**Table of electron affinity and ionisation energy for films that contain sulfur**

This table reports the electron affinity and ionisation energy of 6 films that contain sulfur, calculated with r2SCAN+rVV10 using the unnamed code. For every crystal, the structure entering these calculations had first been relaxed with PBEsol.

| crystal | crystal structure | film | electron affinity (eV) | ionisation energy (eV) |
|---|---|---|---|---|
| NaMoSO(11-20) | R3m | 6.1 Å | 2.937 | 3.1 |
| CaFeSO(11-20) | P6_3mc | 5.6 Å | 3.435 | 4.1 |
| Zn3Hg2TeS4(11-20) | – | 8 Å, Te at the surface | 3.901 | 5.8 |
| Zn3Hg2SeS4(11-20) | – | 8 Å, Se at the surface | 4.213 | 6.0 |
| Zn3Hg2S5(11-20) | – | 8 Å, S at the surface | 4.284 | 6.1 |
| Zr3S2O4(100) | – | 8 Å, S at the surface | 5.217 | 6.9 |

The lowest ionisation energy is found for NaMoSO(11-20) (3.1 eV), the highest ionisation energy for Zr3S2O4(100) (6.9 eV). Every crystal holds the same position in the order by electron affinity as in the order by ionisation energy. The 3 crystals that contain oxygen have a mean ionisation energy of 4.7 eV, compared with 6.0 eV for the rest.